**Calculated distance to the site's neighbours and maximum atomic spin moment of point defects in crystals that contain sulfur**

We calculate the distance to the site's neighbours and maximum atomic spin moment of 9 point defects in crystals that contain sulfur with r2SCAN+D3(BJ), using VASP, and collect the results in the table below.

```
crystal    crystal structure                      defect  mean distance to neighbours (Å)  max. spin moment of an atom (μB)
WMoSe2S2               P-6m2                      25% Fe                           2.3649                             2.479
ZrHf2SeS5               P3m1                     12.5% V                           2.5058                             1.463
Hf2Se3S                 P3m1  Nb-doped, cell of 24 atoms                           2.5744                             0.663
WS2                 P6_3/mmc  Au-doped, cell of 24 atoms                           2.5488                             0.434
SiS2                  P2_1/c                      25% In                           2.4880                             0.333
SnSeS                 P2_1/m   P-doped, cell of 24 atoms                           2.5916                             0.285
BiSBr                   Pnma  Ge-doped, cell of 24 atoms                           2.6856                             0.276
W4Se3S5                   Cm                    12.5% Sb                           2.6140                             0.252
Al4Se3S                 P3m1  Cd-doped, cell of 32 atoms                           2.6148                             0.079
```

The table shows a tendency for the maximum atomic spin moment to decrease as the distance to the site's neighbours increases. A case that does not fit is the comparison of Nb-doped Hf2Se3S (distance to the site's neighbours 2.5744 Å, maximum atomic spin moment 0.663 μB) with SiS2 with 25% In (distance to the site's neighbours 2.4880 Å, maximum atomic spin moment 0.333 μB), where the larger distance to the site's neighbours is accompanied by a larger maximum atomic spin moment. The distance to the site's neighbours spans from 2.3649 Å for WMoSe2S2 with 25% Fe to 2.6856 Å for Ge-doped BiSBr.